# Point defects in crystals that contain gallium: density of states near the Fermi level and defect formation energy

This section treats 20 point defects in crystals that contain gallium. The table gives their density of states near the Fermi level and defect formation energy, each computed with r2SCAN in VASP 6.6.1.

\begin{tabular}{lrrrr}
\hline
crystal & crystal structure & defect & DOS within 0.4 eV of the Fermi level (states/eV per atom) & defect formation energy (eV) \\
\hline
Mg6GaSb & Pmm2 & Sb vacancy, cell of 31 atoms & 0.40 & 1.25 \\
GaCu6Sn & P-6m2 & H interstitial, cell of 25 atoms & 0.27 & 0.58 \\
Ga6PN5 & P3m1 & N vacancy (site 1 of 5), cell of 35 atoms & 0.10 & 4.17 \\
Ga4In2Sb5As & Pm & Ga vacancy (site 3 of 4), cell of 23 atoms & 0.15 & 1.95 \\
Li2GaRh & F-43m & Li vacancy (next to 4 Ga and 4 Li), cell of 31 atoms & 0.32 & 1.07 \\
LaMgGa & P-62m & La-on-Ga antisite (next to 6 La and 3 Mg), cell of 27 atoms & 0.60 & 3.30 \\
Lu2AlGaB8 & Amm2 & Ga-on-Lu antisite, cell of 24 atoms & 0.15 & 5.18 \\
GaInP2 & R-3m & In vacancy, cell of 27 atoms & 0.50 & 2.02 \\
LaGa3Pd2 & P6/mmm & Ga vacancy, cell of 35 atoms & 0.42 & 1.51 \\
GaP & rock salt & Li interstitial, cell of 33 atoms & 0.40 & -0.55 \\
Li2Ga2SiGe & P-4m2 & Si vacancy, cell of 23 atoms & 0.12 & 1.70 \\
Nb3Ga & Pm-3n & Ga-on-Nb antisite, cell of 32 atoms & 0.96 & 0.58 \\
Ga4In2Sb3P3 & Pmm2 & In-on-Ga antisite (next to 4 P), cell of 24 atoms & 0.02 & 0.04 \\
Ga3Pt5 & Cmmm & Pt vacancy (next to 6 Ga and 6 Pt), cell of 31 atoms & 0.31 & 0.23 \\
Nb6AlGa & Pm-3 & Nb vacancy, cell of 31 atoms & 1.06 & 2.08 \\
Ga2AsN & Cm & N vacancy (site 1 of 4), cell of 31 atoms & 0.10 & 2.07 \\
Ti3Be2Ga & P-3m1 & Be-on-Ti antisite (next to 6 Be, 2 Ga and 6 Ti), cell of 36 atoms & 0.58 & 0.50 \\
Al5GaAs3N3 & P3m1 & N vacancy (site 2 of 3), cell of 47 atoms & 0.13 & 3.64 \\
Al3Ga3PN5 & P3m1 & Ga vacancy (site 1 of 3), cell of 35 atoms & 0.22 & 4.50 \\
ScAl2GaP4 & P4/mmm & Ga vacancy, +3\% biaxial strain in the (001) plane, cell of 31 atoms & 0.33 & 2.23 \\
\hline
\end{tabular}

We find no clear connection between the defect formation energy and the density of states near the Fermi level of these crystals. For the density of states near the Fermi level, the Nb vacancy in Nb6AlGa marks the upper end of the table at 1.06 states/eV per atom, and the In-on-Ga antisite in Ga4In2Sb3P3 marks the lower end at 0.02 states/eV per atom. The Nb vacancy in Nb6AlGa and the N vacancy in Ga2AsN have nearly the same defect formation energy, 2.08 eV and 2.07 eV, yet their density of states near the Fermi level differs clearly: 1.06 states/eV per atom against 0.10 states/eV per atom. The defect energies refer to neutral defects, with atoms exchanged against the pure elements.